### Calculated shear modulus and mean nearest-neighbour distance of crystals that contain gallium

The table brings together 14 crystals that contain gallium and their shear modulus and mean nearest-neighbour distance, every figure the result of a calculation with MACE-MPA-0, run in MACE.

| crystal | structure | shear modulus (GPa) | mean nearest-neighbour distance (Å) |
|---|---|---|---|
| Ga2In2AsP3 | Cmm2 | 32.6 | 2.469 |
| GaIn2As3 | Cm | 24.6 | 2.580 |
| BaSrGa4 | Pmmm | 26.8 | 2.862 |
| GaInAg2O4 | P2/m | 40.9 | 2.077 |
| ScAlGa2N4 | P2/m | 100.6 | 2.110 |
| Al5Ga3Au4 | P-42m | 31.2 | 2.633 |
| Cr2GaAuO4 | C2/m | 40.0 | 2.061 |
| GaInAs2 | P4/mmm | 29.8 | 2.774 |
| GaInTe2 | P4/mmm | 19.1 | 3.045 |
| LiGaNiCl6 | P-31c | 20.3 | 2.425 |
| YAl2GaO6 | R3 | 80.7 | 1.948 |
| GaNi | CsCl type | 35.3 | 2.527 |
| GaIn2N3 | Immm | 96.4 | 2.230 |
| LuScGa2O6 | P-3m1 | 78.8 | 2.001 |

On the whole, crystals with a larger mean nearest-neighbour distance have a lower shear modulus, though the rule is not strict. The trend is not without exceptions. The mean nearest-neighbour distance of Al5Ga3Au4 is larger than that of LiGaNiCl6, 2.633 Å compared with 2.425 Å, but the shear modulus of Al5Ga3Au4 is higher: 31.2 GPa against 20.3 GPa. GaInAg2O4 and ScAlGa2N4 have almost the same mean nearest-neighbour distance, 2.077 Å and 2.110 Å, yet their shear modulus differs clearly: 40.9 GPa against 100.6 GPa.